Each of the 10 point defects in crystals that contain silicon below appears with its outward shift of the neighbours and maximum shift of a host atom. The values come from calculations with PBE in VASP.

```
crystal	crystal structure	defect	mean outward shift of neighbours (Å)	max. shift of a host atom (Å)
Si5Ge	P3m1	Si vacancy (site 3 of 5), cell of 23 atoms	0.41	0.690
Si2GeSn3N8	Pm	Sn-on-Si antisite (site 1 of 2), cell of 28 atoms	0.22	0.352
TiSiO4	Cmmm	Ti-on-Si antisite, −2% biaxial strain in the (001) plane, cell of 24 atoms	0.12	0.195
Si3GeSn2N8	C2	Ge-on-Si antisite (site 1 of 2), cell of 28 atoms	0.10	0.110
Mg2TiSiO6	R3	Mg-on-Ti antisite, cell of 40 atoms	0.08	0.109
Si2Ge3SnN8	Pm	N-on-Ge antisite (site 2 of 3), cell of 28 atoms	0.01	0.428
Al3Pd4Si	R3	Pd vacancy (next to 5 Al, 6 Pd and 2 Si), cell of 31 atoms	-0.05	0.118
Co3IrSi3Ge	R3	Si-on-Ir antisite, cell of 32 atoms	-0.06	0.328
Ti2CoNiSi2	Pmn2_1	Si vacancy (next to 1 Co, 3 Ni and 5 Ti), cell of 23 atoms	-0.07	0.176
Si2Ge3Sn	P3m1	Ge vacancy (next to 4 Si), cell of 23 atoms	-0.62	2.067
```

The outward shift of the neighbours varies from crystal to crystal without any evident link to the maximum shift of a host atom.